# Data brief: mean nearest-neighbour distance and surface energy of films with (10-10) faces

The table lists the mean nearest-neighbour distance and surface energy of 7 films with (10-10) faces, calculated with Stillinger-Weber in LAMMPS.

```
crystal               crystal structure    film  mean nearest-neighbour distance (Å)  surface energy (J/m²)
HgSe(10-10)                    wurtzite  15.1 Å                                2.634                   0.46
Zn3Cd3TeSe3S2(10-10)               P31m   6.3 Å                                2.462                   0.87
ZnSe(10-10)                      P6_3mc  10.3 Å                                2.454                   0.82
CdTe(10-10)                    wurtzite  16.2 Å                                2.817                   0.48
ZnTe(10-10)                    wurtzite  11.3 Å                                2.642                   0.62
ZnS(10-10)                     wurtzite   6.7 Å                                2.340                   1.03
GaN(10-10)                     wurtzite  11.0 Å                                1.954                   2.09
```

On the whole, the surface energy falls as the mean nearest-neighbour distance rises. Compare Zn3Cd3TeSe3S2(10-10) with ZnSe(10-10): the mean nearest-neighbour distance is 2.462 Å against 2.454 Å, so larger for Zn3Cd3TeSe3S2(10-10), while the surface energy of Zn3Cd3TeSe3S2(10-10) is higher, 0.87 J/m² against 0.82 J/m².